## Films with (110) faces compared by mean nearest-neighbour distance and surface energy

None of the numbers in this table were measured. They are the mean nearest-neighbour distance and surface energy of 14 films with (110) faces, computed with PET-MAD-S 1.6 in UPET.

| crystal | crystal structure | film | mean nearest-neighbour distance (Å) | surface energy (J/m²) |
|---|---|---|---|---|
| Y2Si2O7(110) | C2/m | 5.4 Å | 1.731 | 1.3 |
| MoN(110) | I4/mmm | 4.0 Å | 1.960 | 1.9 |
| HfO2(110) | I4_1/amd | 8.4 Å | 1.980 | 1.9 |
| ZrHfO4(110) | I4_1/a | 3.6 Å | 1.992 | 1.1 |
| BaZnF4(110) | Cmc2_1 | 8.0 Å | 2.069 | 0.6 |
| Y2Sc2InN5(110) | I4/mmm | 7.1 Å | 2.253 | 1.1 |
| Cs2InAgF6(110) | Fm-3m | 9.6 Å | 2.299 | 0.4 |
| CdSe(110) | zinc blende | 8.7 Å | 2.600 | 0.4 |
| HfPtGe(110) | half-Heusler | 10.8 Å | 2.607 | 2.1 |
| Cd2CuAuPb2(110) | F222 | 9.5 Å | 2.718 | 0.5 |
| MgAu(110) | CsCl type | 9.3 Å | 2.793 | 1.0 |
| CsF(110) | rock salt | 8.5 Å | 2.837 | 0.3 |
| AuSn(110) | CsCl type | 9.9 Å | 2.910 | 0.4 |
| Ra(110) | bcc | 10.7 Å | 4.614 | 0.2 |

The mean nearest-neighbour distance ranges from 1.731 Å for Y2Si2O7(110) up to 4.614 Å for Ra(110). On the whole, the mean nearest-neighbour distance and the surface energy move in opposite directions: where the mean nearest-neighbour distance is larger, the surface energy is usually lower. One exception is HfPtGe(110). Its mean nearest-neighbour distance of 2.607 Å is larger than the 1.992 Å of ZrHfO4(110), but its surface energy, at 2.1 J/m², is higher than that of ZrHfO4(110), at 1.1 J/m². CdSe(110) and HfPtGe(110) are a near match in mean nearest-neighbour distance (2.600 Å and 2.607 Å) but not in surface energy, which is 0.4 J/m² for CdSe(110) and 2.1 J/m² for HfPtGe(110).